Bulk modulus and density across crystals of space group P-3m1

Below you'll find bulk modulus and density for 8 crystals of space group P-3m1. These are calculated values. I used MACE with MACE-MPA-0+D3(BJ). The mean atomic mass only depends on the formula. It isn't one of the calculated values.

| crystal | bulk modulus (GPa) | density (g/cm³) | mean atomic mass (u) |
|---|---|---|---|
| CaMg2Sb2 | 43.7 | 4.01 | 66.4 |
| Mg2Ga2Te2S3 | 39.2 | 4.19 | 59.9 |
| BaHfSb2O8 | 64.9 | 5.30 | 57.3 |
| Ba3HfTi2O9 | 171.0 | 6.84 | 55.3 |
| Mg2Al2Te2S3 | 39.9 | 3.52 | 50.4 |
| BaHfAs2O8 | 64.9 | 4.98 | 49.5 |
| SrCa2S3 | 58.7 | 3.06 | 44.0 |
| BaHfP2O8 | 68.5 | 4.59 | 42.1 |

There is a rough trend. A higher bulk modulus mostly comes with a higher density. SrCa2S3 and Mg2Ga2Te2S3 go against this. SrCa2S3 has the higher bulk modulus of the two (58.7 GPa against 39.2 GPa), but its density is lower: 3.06 g/cm³ against 4.19 g/cm³. The bulk modulus ranges from 39.2 GPa for Mg2Ga2Te2S3 to 171.0 GPa for Ba3HfTi2O9. Group the crystals by whether they contain oxygen. The 4 that do have a mean bulk modulus of 92.3 GPa. The others come to 45.4 GPa.